The refractive index and minimum direct gap reported here for 16 crystals of space group C2/m that contain oxygen are calculated values. They were obtained with VASP, using PBEsol.

```
crystal    long-wavelength refractive index  minimum direct gap (eV)
ZnPb2O3                                 2.4                    1.903
Li2CO3                                  1.6                    4.635
Ca2Nb2O7                                1.9                    4.135
Ba2TaBiO6                               2.4                    2.436
Sr4TiSnO8                               2.1                    3.297
Ba2Nb2O7                                1.8                    4.375
Hf2In2O7                                2.0                    2.619
V2Zn2O7                                 2.4                    2.112
KLaC2O6                                 1.7                    4.374
Sr2PtSeO6                               2.0                    2.194
ScAlO3                                  2.0                    4.376
Mg2GeSnO6                               2.0                    2.322
Sc2Si2O7                                1.9                    4.558
NaLiAl2O4                               1.7                    5.539
CaZnO2                                  2.1                    2.900
Lu2ScAlO6                               2.1                    3.813
```

The minimum direct gap is largest for NaLiAl2O4 (5.539 eV) and smallest for ZnPb2O3 (1.903 eV). Where the minimum direct gap is larger, the refractive index is mostly lower. One deviation from the trend is found when Sr4TiSnO8 is compared with Sr2PtSeO6: with a larger minimum direct gap (3.297 eV against 2.194 eV), Sr4TiSnO8 nevertheless has a refractive index that is higher (2.1 against 2.0). Averaged over the 3 crystals that contain zinc, the minimum direct gap is 2.305 eV. For the other crystals, the average is 3.744 eV. Whether every one of these crystals can be synthesised cannot be determined from such calculations, and some are known only as hypothetical structures.